In the following table, 7 crystals of space group Pm are compared by their volume per atom and density, as calculated with PBEsol in the unnamed plane-wave code. The chemical formula fixes the mean atomic mass, so this quantity requires no calculation.

| crystal | volume per atom (Å³) | mean atomic mass (u) | density (g/cm³) |
|---|---|---|---|
| TaNi6Ir2Si3 | 11.95 | 83.5 | 11.596 |
| Ag5AuSn2 | 18.21 | 121.7 | 11.098 |
| In4Ag3Bi | 22.97 | 124.0 | 8.963 |
| Ni2Pd2SiGe3 | 14.23 | 72.0 | 8.408 |
| Cd4Te3S | 31.56 | 108.1 | 5.686 |
| Al2Ga4P3N3 | 15.20 | 39.0 | 4.260 |
| Al2B4Sb2PN3 | 13.52 | 34.5 | 4.235 |

At 11.596 g/cm³, TaNi6Ir2Si3 has the highest density in the table, and Al2B4Sb2PN3, at 4.235 g/cm³, has the lowest. There is a general tendency for the mean atomic mass to be higher when the density is higher.

Against this tendency, the mean atomic mass of TaNi6Ir2Si3 is lower than that of In4Ag3Bi, 83.5 u as opposed to 124.0 u, even though TaNi6Ir2Si3 has the higher density of the two (11.596 g/cm³ as opposed to 8.963 g/cm³). Between the two, In4Ag3Bi has the heavier atoms yet the lower density. The reason is the space they fill: 22.97 Å³ per atom for In4Ag3Bi and 11.95 Å³ for TaNi6Ir2Si3.